### Films that contain oxygen: band gap, electron affinity and ionisation energy

For 8 films that contain oxygen, the band gap, electron affinity and ionisation energy were calculated with GPAW 26.7.0 at the WC level and are given in the table. Structural relaxation had been carried out beforehand with LDA.

| crystal | crystal structure | film | band gap (eV) | electron affinity (eV) | ionisation energy (eV) |
|---|---|---|---|---|---|
| SrCd2Sn3O9(0001) | – | 15 Å, Sr at the surface | 1.7 | 1.525 | 3.2 |
| ZnO(100) | P4_2/mnm | 8.3 Å | 1.1 | 4.469 | 5.6 |
| Mg2ZnO3(10-10) | P-3m1 | 5.1 Å | 2.0 | 3.745 | 5.7 |
| MgCd2Sn3O9(0001) | – | 15 Å, Mg at the surface | 1.6 | 4.540 | 6.2 |
| Sc2TiSiO7(010) | Cm | 12.9 Å | 3.8 | 2.481 | 6.3 |
| CdSnO3(0001) | – | 15 Å, Cd at the surface | 1.5 | 4.889 | 6.4 |
| ZnCd2Sn3O9(0001) | – | 15 Å, Zn at the surface | 1.5 | 5.537 | 7.1 |
| ZrO2(100) | Pca2_1 | 10.4 Å | 3.5 | 3.807 | 7.4 |

Of all crystals in the table, Sc2TiSiO7(010) has the largest band gap, at 3.8 eV. ZnO(100) has the smallest, at 1.1 eV. For most crystals in the table, a larger band gap corresponds to a smaller electron affinity. The trend is broken by ZrO2(100) and SrCd2Sn3O9(0001). With 3.5 eV, ZrO2(100) has a larger band gap than SrCd2Sn3O9(0001) with 1.7 eV, but the electron affinity of ZrO2(100) (3.807 eV) is larger than that of SrCd2Sn3O9(0001) (1.525 eV).